Crystals of space group P-6m2 that contain carbon and their calculated density of states near the Fermi level, lattice parameter a and density

Calculated density of states near the Fermi level, lattice parameter a and density for 11 crystals of space group P-6m2 that contain carbon are given in the table. The calculations used PBE as implemented in CP2K.

| crystal | DOS within 0.2 eV of the Fermi level (states/eV per atom) | a (Å) | density (g/cm³) |
|---|---|---|---|
| Al3InC3 | 0.28 | 3.414 | 3.998 |
| Ti4AlInC2 | 0.33 | 3.106 | 5.085 |
| Cd3Si3B2C2 | 0.25 | 3.514 | 5.217 |
| TiNbAlC | 0.35 | 3.076 | 5.240 |
| Cd3Ge3B2C2 | 0.34 | 3.635 | 6.171 |
| Zr4ZnGeC2 | 0.56 | 3.339 | 6.408 |
| Cd3Sn3B2C2 | 0.26 | 3.889 | 6.561 |
| Ti4ZnPbC2 | 0.49 | 3.156 | 6.760 |
| Cd3Pb3B2C2 | 0.43 | 4.010 | 8.167 |
| Nb4ZnPbC2 | 0.50 | 3.231 | 8.706 |
| TaCrC2 | 0.69 | 3.568 | 9.171 |

The highest density of states near the Fermi level in the table belongs to TaCrC2 (0.69 states/eV per atom), and the lowest to Cd3Si3B2C2 (0.25 states/eV per atom). On the whole, the density of states near the Fermi level follows the density: where the density is higher, the density of states near the Fermi level is usually higher too.

Compare Cd3Sn3B2C2 with TiNbAlC. The density is 6.561 g/cm³ for Cd3Sn3B2C2 and 5.240 g/cm³ for TiNbAlC, so it is higher for Cd3Sn3B2C2, yet the density of states near the Fermi level of Cd3Sn3B2C2, 0.26 states/eV per atom, is lower than the 0.35 states/eV per atom of TiNbAlC. The same departure from the tendency appears for Cd3Pb3B2C2 and Zr4ZnGeC2. Although Cd3Pb3B2C2 has the higher density of the two (8.167 g/cm³ versus 6.408 g/cm³), its density of states near the Fermi level is lower: 0.43 states/eV per atom against 0.56 states/eV per atom. Calculations of this kind do not establish whether all of these crystals can actually be made, and some of them exist only on paper.